For 8 crystals that contain tin, the effective electron masses were calculated with TASK in GPAW 26.7.0. The results are listed in the table below. Before these calculations, the structures had been relaxed with a different method, rev-vdW-DF2. The mean atomic mass is not a calculated result. It follows directly from the chemical formula.

| crystal | structure | electron mass (mₑ) | mean atomic mass (u) |
|---|---|---|---|
| GeSnO2 | Cmc2_1 | 0.456 | 55.8 |
| SrSnO2 | P4mm | 0.598 | 59.6 |
| BaSnO2 | P4mm | 0.429 | 72.0 |
| Sn2SbS2Br3 | Cmc2_1 | 0.425 | 82.9 |
| Zn5Sn3TeSe7 | Pm | 0.561 | 85.2 |
| Ge5Sn3TeSe7 | Pm | 0.239 | 87.5 |
| Sn4TeSeS2 | Pmm2 | 0.225 | 93.2 |
| Ge2Sn2TeSe3 | Pm | 0.213 | 93.4 |

In most of the table, where the mean atomic mass is higher, the effective electron mass is smaller. Zn5Sn3TeSe7 and BaSnO2 run against this tendency. Although the mean atomic mass of Zn5Sn3TeSe7 is higher, 85.2 u as against 72.0 u, its effective electron mass (0.561 mₑ) is larger than that of BaSnO2 (0.429 mₑ). The mean effective electron mass is 0.309 mₑ for the 4 crystals that contain selenium and 0.477 mₑ for all others. SrSnO2 has the largest effective electron mass in the table (0.598 mₑ). The smallest effective electron mass is found for Ge2Sn2TeSe3 (0.213 mₑ). Calculations of this kind do not show whether all of these crystals can be made. Some of them exist only on paper.